This table gives band gap, density and volume per atom for 9 crystals of space group I-42m. Calculations done in CP2K at the PBE level.

```
crystal     band gap (eV)  density (g/cm³)  volume per atom (Å³)
Ga4Bi2SbP           0.000            6.050                29.147
CdCu2SnSe4          0.000            5.414                25.846
MgZn3Se4            1.377            4.505                24.713
Zr3HfSe8            0.533            6.114                24.533
Cs3NbO8             2.808            4.184                20.492
Li2Cu2SnS4          0.239            3.507                20.406
La2CrO6             2.352            4.852                16.193
Hf2InAgO6           0.849            8.719                12.868
Zr3SnO8             3.607            6.114                11.777
```

Similar volume per atom, different band gap: Cs3NbO8 (20.492 Å³, 2.808 eV) and Li2Cu2SnS4 (20.406 Å³, 0.239 eV). Volume per atom and band gap tend to move in opposite directions here. There are exceptions.

MgZn3Se4 and Li2Cu2SnS4 go against this. Volume per atom: 24.713 Å³ for MgZn3Se4, 20.406 Å³ for Li2Cu2SnS4. Band gap: 1.377 eV for MgZn3Se4, 0.239 eV for Li2Cu2SnS4. So MgZn3Se4 has the larger volume per atom but the larger band gap. Same for Cs3NbO8 and Hf2InAgO6. Cs3NbO8 has the larger volume per atom, 20.492 Å³ against 12.868 Å³. Its band gap of 2.808 eV is still larger than the 0.849 eV of Hf2InAgO6. The 4 crystals that contain oxygen average 2.404 eV in band gap. The others average 0.430 eV.